Using SevenNet with SevenNet-0, the surface energy and mean nearest-neighbour distance were calculated for 7 films with (001) faces that contain oxygen, and the results are gathered in the table.

| crystal | crystal structure | film | surface energy (J/m²) | mean nearest-neighbour distance (Å) |
|---|---|---|---|---|
| MgZnO2(001) | I4_1/amd | 6.5 Å | 0.7 | 2.12 |
| ZnO(001) | rock salt | 12.8 Å | 0.6 | 2.15 |
| SrO(001) | rock salt | 13.0 Å | 0.5 | 2.54 |
| HfO2(001) | P2_1/c | 7.9 Å | 1.3 | 2.00 |
| ZrTiO4(001) | P2/c | 12.7 Å | 0.9 | 1.95 |
| TiO2(001) | Pbcn | 9.9 Å | 0.9 | 1.84 |
| MnO2(001) | rutile | 4.3 Å | 1.8 | 1.84 |

Looking down the table, the crystals with a larger mean nearest-neighbour distance mostly show a lower surface energy. Still, there are departures from the trend, such as HfO2(001) and TiO2(001). Here HfO2(001) has the larger mean nearest-neighbour distance, at 2.00 Å against 1.84 Å, while its surface energy is higher, at 1.3 J/m² against 0.9 J/m².